## Calculated values of densities of states near the Fermi level, crystals that contain germanium

Values of densities of states near the Fermi level were calculated for 18 crystals that contain germanium using r2SCAN in GPAW and are tabulated here. Before the present calculations, each structure was relaxed with PBEsol. The mean atomic mass is not a calculated result but follows directly from the formula.

```
crystal     structure  DOS within 0.2 eV of the Fermi level (states/eV per atom)  mean atomic mass (u)
TiSiGe           Fdd2                                                       0.33                 49.53
MgNi2Ge       Heusler                                                       0.50                 53.58
SnGeSiC          Pmm2                                                       0.24                 57.86
Ti3TaSi3Ge         Pm                                                       0.44                 60.18
CaGe2          P6_3mc                                                       0.09                 61.78
TiGe2            Fddd                                                       0.33                 64.38
ZnGeAs2           R3m                                                       0.12                 71.96
W2MoSi5Ge          Cm                                                       0.08                 75.19
CoPdGe2        Pmn2_1                                                       0.33                 77.65
SiGePbC          P3m1                                                       0.08                 79.98
Ge5Sn            Imm2                                                       0.01                 80.31
W2Si3Ge          Amm2                                                       0.08                 87.43
NiIrSiGe       Pmc2_1                                                       0.31                 87.91
TaWSi2Ge2        Amm2                                                       0.24                 94.37
LaPd2Ge2       I4/mmm                                                       0.50                 99.40
WGe2           I4/mmm                                                       0.22                109.70
AgIrGe2        Pmn2_1                                                       0.31                111.34
Ge2SnPb          Pmm2                                                       0.14                117.79
```

No consistent trend links the mean atomic mass to the density of states near the Fermi level across these crystals. A mean density of states near the Fermi level of 0.37 states/eV per atom is found for the 3 crystals that contain titanium. The other crystals average 0.22 states/eV per atom.